Electron affinity, ionisation energy and minimum direct gap for a set of films that contain germanium

The table below lists the electron affinity, ionisation energy and minimum direct gap of 9 films that contain germanium, calculated with PBE+D3(BJ) in GPAW. Prior to these calculations, all structures had been relaxed using PBEsol.

```
crystal           crystal structure             film  electron affinity (eV)  ionisation energy (eV)  minimum direct gap (eV)
GeSnO4(100)                 P-42_1m            9.2 Å                   6.207                     7.7                    1.537
Zn2GeO4(110)                  I-42d           12.6 Å                   5.411                     7.5                    2.177
SiGeO4(001)                  P2_1/c            7.0 Å                   4.063                     6.9                    2.877
InAgGe2O6(11-20)                R-3           10.4 Å                   5.596                     6.9                    1.317
Ge2N2O(010)                  Cmc2_1           11.6 Å                   4.678                     6.6                    1.937
Si2GeN4(010)                 P2_1/m            7.4 Å                   4.722                     5.8                    1.094
MgGeAs2(010)                 Pna2_1            8.4 Å                   4.092                     5.2                    1.316
Cu2GeSe3(100)                  Imm2            4.0 Å                   4.164                     4.7                    0.538
GeSn(11-20)                wurtzite  8.6 Å, H-capped                   3.535                     4.7                    1.153
```

The minimum direct gap ranges from 0.538 eV for Cu2GeSe3(100) to 2.877 eV for SiGeO4(001). A larger minimum direct gap generally goes together with a higher ionisation energy in this table. Comparing SiGeO4(001) with GeSnO4(100) gives a counterexample. The minimum direct gap is larger for SiGeO4(001) (2.877 eV against 1.537 eV), while the ionisation energy is lower (6.9 eV against 7.7 eV).